### Results for crystals that contain barium: Grüneisen parameter, density, Debye temperature and mean nearest-neighbour distance

In this round I calculated Grüneisen parameter, density, Debye temperature and mean nearest-neighbour distance for 11 crystals that contain barium using UPET with PET-OMAD-S, and I list the values here.

```
crystal,structure,Grüneisen parameter at 300 K,density (g/cm³),elastic Debye temperature (K),mean nearest-neighbour distance (Å)
BaPb3F8,Pm-3m,2.879,7.12,213.96,2.572
BaCd,CsCl type,1.284,5.79,150.74,3.596
Ba2Mg4Bi3As,Cm,1.321,5.64,204.61,2.948
BaSrTe2,P4/mmm,1.390,5.08,182.72,3.397
BaF2,fluorite,1.919,4.99,262.11,2.666
Ba4Se3S,Pm-3m,1.498,4.92,211.54,3.255
Ba2Mg4BiAs3,Cm,1.309,4.75,263.04,2.838
BaClF,P4/nmm,1.783,4.68,237.14,2.813
Ba2PI,R-3m,1.342,4.60,168.18,3.289
BaSr3S4,Pm-3m,1.468,3.90,299.62,3.041
Ba2SrAl3Si3H3,R3,1.315,3.72,386.27,2.132
```

I see a general tendency for a larger mean nearest-neighbour distance to go with a lower Debye temperature. I note an exception in BaSr3S4 compared with BaPb3F8: its mean nearest-neighbour distance is larger (3.041 Å versus 2.572 Å), while its Debye temperature is higher (299.62 K versus 213.96 K). I split the table: the mean Debye temperature is 289.54 K for the 3 crystals that contain strontium and 213.92 K for the remaining ones. The Debye temperature ranges from 150.74 K for BaCd to 386.27 K for Ba2SrAl3Si3H3.